## Calculated Drude plasma energy, minimum optical phonon frequency, transverse speed of sound and shear modulus for a set of crystals of three elements

This table gives calculated values of the Drude plasma energy, minimum optical phonon frequency, transverse speed of sound and shear modulus for 17 crystals of three elements. The calculations used PBEsol and were carried out in the unnamed plane-wave code.

```
crystal   structure  Drude plasma energy (eV)  min. optical phonon at Γ (cm⁻¹)  transverse speed of sound (km/s)  shear modulus (GPa)
NbVN2          Pmm2                      1.68                            263.7                             5.692                  242
Ta2WN3        P-6m2                      4.48                            118.2                             3.671                  210
TaMoC2        P-3m1                      4.96                            145.6                             4.225                  205
Nb2CoSi2       Immm                      3.56                            126.4                             4.361                  137
TiNbN          P3m1                      2.39                            175.7                             4.075                  112
Nb2CuSi2       Immm                      4.12                            132.2                             3.938                  110
Al3PtRu2     P4/mmm                      5.44                             89.0                             3.264                  105
Mo2SbP        P-6m2                      4.96                            165.6                             3.466                  104
PtRhMo2        P4mm                      5.87                             79.8                             2.737                  103
V2GaC          R-3m                      4.05                            131.2                             3.871                   98
HfTaN        P4/nmm                      5.36                             82.3                             2.409                   85
AlCuPt2        P3m1                      5.61                             54.1                             2.328                   77
TiAl2Ir       I-4m2                      4.31                            135.5                             2.917                   71
ZrTaAl2      P4/mmm                      5.32                            103.1                             2.893                   65
Y3ZnN         Pm-3m                      2.70                             97.8                             3.373                   62
Al2CuPt        P3m1                      6.44                             80.6                             2.192                   43
InAu2Pd       I-4m2                      7.15                             82.7                             1.358                   28
```

As a rule, though with some deviations, the crystals whose Drude plasma energy is higher are those whose transverse speed of sound is lower. A counterexample is provided by TaMoC2 and Y3ZnN. With a Drude plasma energy of 4.96 eV, TaMoC2 exceeds the 2.70 eV of Y3ZnN in this respect, yet its transverse speed of sound is higher: 4.225 km/s, as opposed to 3.373 km/s for Y3ZnN. Taken as a group, the 4 crystals that contain niobium reach a mean Drude plasma energy of 2.94 eV. The mean for the rest of the table is 5.13 eV. Of all the entries, InAu2Pd shows the highest Drude plasma energy (7.15 eV), while NbVN2 shows the lowest Drude plasma energy (1.68 eV).